Calculated electron affinity, band gap and ionisation energy of sheets that contain tellurium

We begin with a table of 7 sheets that contain tellurium. It shows the electron affinity, band gap and ionisation energy of each crystal, calculated in SIESTA 5.4.2 with vdW-DF-cx. The crystal structures used here had previously been relaxed with PBE+D3(BJ).

| crystal | form | electron affinity (eV) | band gap (eV) | ionisation energy (eV) |
|---|---|---|---|---|
| MoTeS | 2 layers | 5.003 | 0.8 | 5.84 |
| BiSbTeSe2 | 2 layers | 4.850 | 0.6 | 5.41 |
| Bi2Te2Se | turned 180°, Te over Te | 4.500 | 0.8 | 5.27 |
| Sc2Te3 | 2 layers | 4.846 | 0.3 | 5.19 |
| Ga2TeSe | 2 layers | 3.868 | 1.1 | 4.97 |
| Sb2Te3 | 2 layers | 4.264 | 0.5 | 4.72 |
| MnBi2Te4 | parallel, Te over Te | 3.885 | 0.7 | 4.58 |

In most cases, a crystal whose ionisation energy is higher also has an electron affinity that is larger. The tendency does not hold for every pair. Compare Bi2Te2Se and Sc2Te3: Bi2Te2Se has the higher ionisation energy (5.27 eV against 5.19 eV), while its electron affinity is smaller (4.500 eV against 4.846 eV). Of the crystals in the table, MoTeS has the largest electron affinity, 5.003 eV, and Ga2TeSe has the smallest, 3.868 eV.